### Maximum shift of a host atom, outward shift of the neighbours and defect formation energy of point defects in crystals that contain germanium

The maximum shift of a host atom, outward shift of the neighbours and defect formation energy listed here for 19 point defects in crystals that contain germanium are calculated values (PBEsol, GPAW).

```
crystal,crystal structure,defect,max. shift of a host atom (Å),mean outward shift of neighbours (Å),defect formation energy (eV)
BeGeTeC,I2_12_12_1,"Be vacancy, +3% biaxial strain in the (010) plane, cell of 31 atoms",0.246,0.23,1.73
GeS,R3m,"Ge-on-S antisite, cell of 32 atoms",0.093,-0.05,1.11
SiGe,Pmma,"Si vacancy, cell of 31 atoms",0.354,-0.25,3.14
SiGe4,Imma,"Si vacancy, cell of 29 atoms",0.411,-0.31,2.85
Si4Ge5Sn,Imm2,"Sn-on-Si antisite (site 1 of 4), cell of 30 atoms",0.183,0.17,0.15
SiGeO4,P2_1,"O vacancy (site 2 of 4), cell of 23 atoms",0.374,-0.28,3.05
Si7Ge3Sn2,P3m1,"Ge vacancy (site 2 of 3), cell of 35 atoms",0.575,-0.35,3.12
Ge,P6_3/mmc,"Ge vacancy (site 2 of 2), cell of 31 atoms",0.335,-0.31,2.17
SiGe5N8,Pm,"N vacancy (site 2 of 8), cell of 27 atoms",0.324,-0.13,3.41
SiGe7,R3m,"Ge vacancy (site 2 of 3), +1.6% biaxial strain in the (111) plane, cell of 31 atoms",0.406,-0.19,2.96
SiGe4Sn,Cm,"Ge-on-Sn antisite (next to 2 Ge and 2 Si), cell of 36 atoms",0.131,-0.13,-0.12
Si4Ge7Sn,P3m1,"Si vacancy (site 3 of 4), cell of 47 atoms",1.897,-0.50,1.51
Ca2Ge2Sn,P4/mbm,"Ca vacancy, cell of 29 atoms",0.070,-0.03,2.97
Si2GeC,R3m,"Ge vacancy, cell of 27 atoms",0.518,-0.36,-1.88
NiRuGe4,R-3m,"Ru vacancy, cell of 23 atoms",0.143,-0.07,0.95
Ge5C,I-4m2,"Ge vacancy (site 1 of 3), cell of 29 atoms",0.526,-0.45,0.32
Si9Ge,R3m,"Si vacancy (site 1 of 9), cell of 29 atoms",0.697,-0.37,3.49
Ge6TeSe5,Cm,"Ge vacancy (site 4 of 4), cell of 35 atoms",0.164,0.04,0.71
Si3Ge3N8,P31c,"N vacancy (next to 1 Ge and 2 Si), cell of 27 atoms",0.216,-0.08,4.45
```

On the whole, the outward shift of the neighbours is smaller for crystals whose maximum shift of a host atom is larger. An exception: the Be vacancy in BeGeTeC has a larger maximum shift of a host atom than the Ge-on-Sn antisite in SiGe4Sn (0.246 Å against 0.131 Å), yet its outward shift of the neighbours is larger (0.23 Å against −0.13 Å).

Likewise, the Sn-on-Si antisite in Si4Ge5Sn has a larger maximum shift of a host atom than the Ge-on-S antisite in GeS (0.183 Å vs. 0.093 Å), while its outward shift of the neighbours is larger (0.17 Å vs. −0.05 Å). The largest maximum shift of a host atom belongs to the Si vacancy in Si4Ge7Sn, at 1.897 Å, and the smallest maximum shift of a host atom to the Ca vacancy in Ca2Ge2Sn, at 0.070 Å.